Below are the calculated densities of states near the Fermi level of 9 crystals that contain zirconium. The calculations used PBEsol as implemented in GPAW. The mean atomic mass in the table comes from the formula of each crystal rather than from the calculations.

```
crystal	mean atomic mass (u)	DOS within 0.2 eV of the Fermi level (states/eV per atom)
ZrHf2MoPb2 (Immm)	159.8	0.52
ZrRu3 (Cu3Au type)	98.6	1.08
Zr3Ag (Cu3Au type)	95.4	1.30
ZrHfNbSe6 (P3m1)	92.9	0.88
Zr2HfTiN2 (Amm2)	72.8	0.50
Zr4CN3 (I4/mmm)	52.4	0.29
Zr2CN (P4/nmm)	52.1	0.22
ZrNbSi4 (F222)	49.4	0.22
ZrTi2N3 (I4/mmm)	38.2	0.37
```

The 4 crystals that contain nitrogen have a mean density of states near the Fermi level of 0.34 states/eV per atom, compared with 0.80 states/eV per atom for the others. In most pairs of crystals, the one with the higher mean atomic mass also has the higher density of states near the Fermi level. The comparison of ZrHf2MoPb2 with Zr3Ag runs against the tendency: the mean atomic mass of ZrHf2MoPb2 is higher (159.8 u against 95.4 u), whereas its density of states near the Fermi level is lower (0.52 states/eV per atom against 1.30 states/eV per atom).

It should be kept in mind that these calculations say nothing about whether each crystal can actually be made. Some of them are known only on paper.